The table below gives the Debye temperature, volume per atom and shear modulus of 8 crystals that contain titanium, all calculated with PET-OMat-S in UPET 0.3.1.

| crystal | structure | elastic Debye temperature (K) | volume per atom (Å³) | shear modulus (GPa) |
|---|---|---|---|---|
| Hf3TiN4 | Pm-3m | 516.9 | 11.23 | 144.36 |
| TiSi2 | Fddd | 687.5 | 14.14 | 104.39 |
| Ti3MoN2 | Imm2 | 516.3 | 12.50 | 77.46 |
| Li3TiAl2O6 | C2/m | 738.1 | 8.78 | 72.83 |
| TiMnSi2 | P2_1 | 533.1 | 13.37 | 71.85 |
| Ti2VSi | P4/mmm | 393.0 | 14.72 | 40.61 |
| TiSiS4 | I4_1/amd | 460.9 | 19.69 | 40.38 |
| Ti3Cu2Mo | P-3m1 | 308.1 | 14.88 | 34.62 |

The Debye temperature is highest for Li3TiAl2O6 and lowest for Ti3Cu2Mo, the two values being 738.1 K and 308.1 K. As a rule, though not without exceptions, the crystals whose volume per atom is larger have the lower Debye temperature. One exception is TiSi2: its volume per atom of 14.14 Å³ is larger than the 11.23 Å³ of Hf3TiN4, but its Debye temperature, 687.5 K, is higher than that of Hf3TiN4, 516.9 K.